## Point defects in crystals that contain silicon, with calculated distance to the site's neighbours and change in volume per atom

Below are 15 point defects in crystals that contain silicon. For each, the table gives distance to the site's neighbours and change in volume per atom as calculated with PET-MAD-S 1.6 in UPET.

| crystal | crystal structure | defect | mean distance to neighbours (Å) | change in volume (%) |
|---|---|---|---|---|
| SnSiO4 | Cmmm | 25% Ga | 1.9906 | 3.51 |
| Si2GeC | P6_3mc | B-doped, cell of 32 atoms | 2.0525 | 0.95 |
| Si3GeSnC3 | P3m1 | 16.7% N | 2.0604 | 0.98 |
| SiSn | I-4m2 | 16.7% B | 2.1274 | −7.27 |
| SiPbC2 | R3m | 25% Bi, −1% biaxial strain in the (0001) plane | 2.2549 | 1.33 |
| Si13Ge3 | Cm | 3.85% P | 2.3599 | −0.60 |
| SiGe2 | P3m1 | 8.33% Ga | 2.4310 | 0.34 |
| Si3Ge | R-3 | As-doped, cell of 32 atoms | 2.4757 | 0.13 |
| ZrTi3Si8 | Amm2 | 12.5% Ge | 2.5473 | 1.55 |
| Si9Ge5 | C2 | 11.1% Mg | 2.5793 | 3.92 |
| Si2Ge3Sn5 | Cm | 11.1% Al | 2.5839 | 0.16 |
| LaCuSi | P6_3/mmc | Sn-doped, cell of 24 atoms | 2.6002 | 2.05 |
| NiPt5SiGe3 | Amm2 | Sn-doped, cell of 30 atoms | 2.6710 | 1.45 |
| SiGeSn2 | R3m | 6.25% Sb | 2.6781 | 0.33 |
| ZrTiSi2Ge2 | C2 | 12.5% Al | 2.8356 | 0.81 |

Distance to the site's neighbours says little about change in volume per atom in this set. No clear pattern shows. The largest change in volume per atom is that of Si9Ge5 with 11.1% Mg, at 3.92 %. The smallest change in volume per atom is that of SiSn with 16.7% B, at −7.27 %.